**Calculated change in volume per atom and maximum gap near the Fermi level of point defects in crystals that contain copper**

This section reports the change in volume per atom and maximum gap near the Fermi level of 12 point defects in crystals that contain copper. The values were calculated with the unnamed plane-wave code, using r2SCAN+D4.

| crystal | crystal structure | defect | change in volume (%) | max. gap near the Fermi level (eV) |
|---|---|---|---|---|
| BaCu3O4 | Cmmm | 16.7% Li | -0.982 | 0.375 |
| CdCuAgSiTe4 | I-4 | Au-doped, cell of 40 atoms | -0.947 | 0.587 |
| CuBC4N4 | P-43m | Al-doped, cell of 40 atoms | -1.264 | 2.398 |
| GaCuTe2 | I-42d | Cd-doped, cell of 40 atoms | 0.757 | 0.790 |
| CaCu2S2 | P-3m1 | Se-doped, cell of 45 atoms | 0.774 | 1.646 |
| CuBS2 | I-42d | 10% Zn | 0.483 | 1.829 |
| ZnCu2SiSe4 | Pmn2_1 | 12.5% Cd | 0.770 | 0.954 |
| Al2CuAgTe4 | I-4 | S-doped, cell of 32 atoms | -2.309 | 1.561 |
| LaCuO2 | R-3m | 25% Cd | 3.392 | 1.532 |
| Sr2ZnCu2S2O2 | I4/mmm | 10% Cl | 4.567 | 1.130 |
| AlGaCu2S4 | I-42m | Br-doped, cell of 32 atoms | 3.002 | 0.969 |
| CuInS2 | I-42d | Se-doped, cell of 32 atoms | 2.491 | 0.663 |

No clear relation between change in volume per atom and maximum gap near the Fermi level is apparent in this table.